### Crystals of space group F-43m: mean nearest-neighbour distance and band gap

The table lists the mean nearest-neighbour distance and band gap of 9 crystals of space group F-43m, calculated with PBE+U in VASP.

```
crystal     mean nearest-neighbour distance (Å)  band gap (eV)
ZnCuRh4O8                                 2.017           0.00
BaMgZrTiO6                                2.170           1.34
GeSnO4                                    1.785           1.69
BaTiSnPbO6                                2.183           2.72
GeCO4                                     1.439           2.75
CsLiCrO4                                  1.946           2.99
SiGeO4                                    1.639           3.79
CsLiWO4                                   2.064           4.46
CsLiMoO4                                  2.053           4.59
```

At 2.183 Å, the mean nearest-neighbour distance of BaTiSnPbO6 is the largest in the set. GeCO4 has the smallest, 1.439 Å. In this set the band gap does not follow the mean nearest-neighbour distance in any clear way. Down the group, the mean nearest-neighbour distance grows steadily: CsLiCrO4 1.946 Å, CsLiMoO4 2.053 Å, CsLiWO4 2.064 Å.